### Table of band gaps for crystals of space group Imm2

The calculations used PBEsol as implemented in GPAW. They were carried out for 12 crystals of space group Imm2. The table gives the resulting band gaps. Each crystal structure was first relaxed with PBE. The present values were calculated afterwards. The mean atomic mass is not a result of the calculations. It follows from the formula.

| crystal | band gap (eV) | mean atomic mass (u) |
|---|---|---|
| Zn3Ge3P4I4 | 0.000 | 75 |
| YHfFe2Co2 | 0.000 | 83 |
| Ga5Sb2As3 | 0.000 | 82 |
| Zr2InMo2Te8 | 0.000 | 116 |
| NbW3C4 | 0.000 | 87 |
| GaIn3AsP3 | 0.253 | 73 |
| Ga3As2P | 0.585 | 65 |
| YAlInN3 | 1.179 | 45 |
| Al2InAs2P | 1.235 | 58 |
| Al2GaP3 | 1.512 | 36 |
| AlGa2P3 | 1.550 | 43 |
| SrHfAl2O6 | 3.996 | 42 |

Split the table into the 5 crystals that contain aluminium and the others. The mean band gap is 1.894 eV in the first group. It is 0.120 eV in the second. Crystals with a higher mean atomic mass mostly have a smaller band gap. Al2InAs2P does not fit this pattern when set beside YAlInN3. Its mean atomic mass is higher, 58 u against 45 u. Its band gap is larger, 1.235 eV against 1.179 eV.